### Crystals that contain zinc: calculated elastic constant C12 and shear modulus

For 13 crystals that contain zinc, the elastic constant C12 and shear modulus were calculated with LDA using CP2K, and the results are given below.

```
crystal       structure  C12 (GPa)  shear modulus (GPa)
ZnPbP2            I-42d         54                   40
Zn2SeS            P-4m2         38                   34
ZnPbAsP            P3m1         55                   26
ZnSnSb2           I-42d         39                   27
ZnSnSe2             R3m         27                   17
ZnCd2Te3           P3m1         35                   18
ZnSiN2             P3m1        129                  101
ZnSe        zinc blende         58                   31
Mg2ZnCdO4          P3m1        102                   35
Zn3HgSe2S2         P3m1         56                   27
ZnSiN2             R-3m        137                  131
ZnAl2Te4          P-42m         36                   24
ZnCo3C            Pm-3m        135                  130
```

- The elastic constant C12 ranges from 27 GPa for ZnSnSe2 to 137 GPa for ZnSiN2 (R-3m).
- The shear modulus generally follows the elastic constant C12: a higher elastic constant C12 mostly comes with a higher shear modulus.
- The tendency does not hold for ZnPbAsP and Zn2SeS. With 55 GPa against 38 GPa, ZnPbAsP leads in elastic constant C12, while its shear modulus of 26 GPa is lower than the 34 GPa of Zn2SeS.
- The tendency also fails for ZnSe relative to ZnPbP2: despite a higher elastic constant C12 (58 GPa against 54 GPa), ZnSe shows a lower shear modulus, namely 31 GPa against 40 GPa.